## Computed outward shift of the neighbours, maximum atomic spin moment, maximum shift of a host atom and defect formation energy of point defects in crystals that contain tin

The following 7 point defects in crystals that contain tin were calculated with r2SCAN in the unnamed code. The table gives their outward shift of the neighbours, maximum atomic spin moment, maximum shift of a host atom and defect formation energy.

\begin{tabular}{lrrrrrr}
\hline
crystal & crystal structure & defect & mean outward shift of neighbours (Å) & max. spin moment of an atom (μB) & max. shift of a host atom (Å) & defect formation energy (eV) \\
\hline
Nb2FePtSn2 & I-42d & Nb vacancy, cell of 23 atoms & -0.01 & 2.16 & 0.2 & 2.44 \\
SnPb5Te4S2 & Pm & Pb-on-Te antisite (site 3 of 4), cell of 24 atoms & 0.00 & 0.52 & 0.1 & 2.48 \\
SiGe3Sn2N8 & R3m & Sn vacancy (6-fold site), cell of 27 atoms & 0.02 & 0.55 & 0.1 & 6.67 \\
Cd2GeSnO6 & R3 & Ge vacancy, cell of 39 atoms & 0.12 & 0.50 & 0.6 & 12.12 \\
HfZn2SnO6 & R3 & Hf vacancy, cell of 39 atoms & 0.14 & 0.57 & 0.5 & 17.09 \\
Zn2SnO4 & spinel & Zn vacancy, cell of 27 atoms & 0.16 & 0.18 & 0.2 & 6.39 \\
HfSn3O8 & C222 & Sn vacancy (site 1 of 2), cell of 35 atoms & 0.25 & 0.76 & 0.7 & 13.00 \\
\hline
\end{tabular}

- The maximum shift of a host atom mostly increases along with the outward shift of the neighbours, with some exceptions.
- The tendency does not hold for the Sn vacancy in SiGe3Sn2N8 and the Nb vacancy in Nb2FePtSn2. Although the Sn vacancy in SiGe3Sn2N8 has a larger outward shift of the neighbours (0.02 Å against -0.01 Å), its maximum shift of a host atom is smaller (0.1 Å against 0.2 Å).
- The Zn vacancy in Zn2SnO4 and the Ge vacancy in Cd2GeSnO6 also run against the tendency. The outward shift of the neighbours of the Zn vacancy in Zn2SnO4 is larger, at 0.16 Å compared with 0.12 Å, but its maximum shift of a host atom, 0.2 Å, is smaller than that of the Ge vacancy in Cd2GeSnO6 (0.6 Å).
- Splitting the table, the 4 crystals that contain oxygen give a mean maximum shift of a host atom of 0.5 Å and the others a mean of 0.1 Å.

Defect energies are given for neutral defects, with atoms exchanged with the pure elements.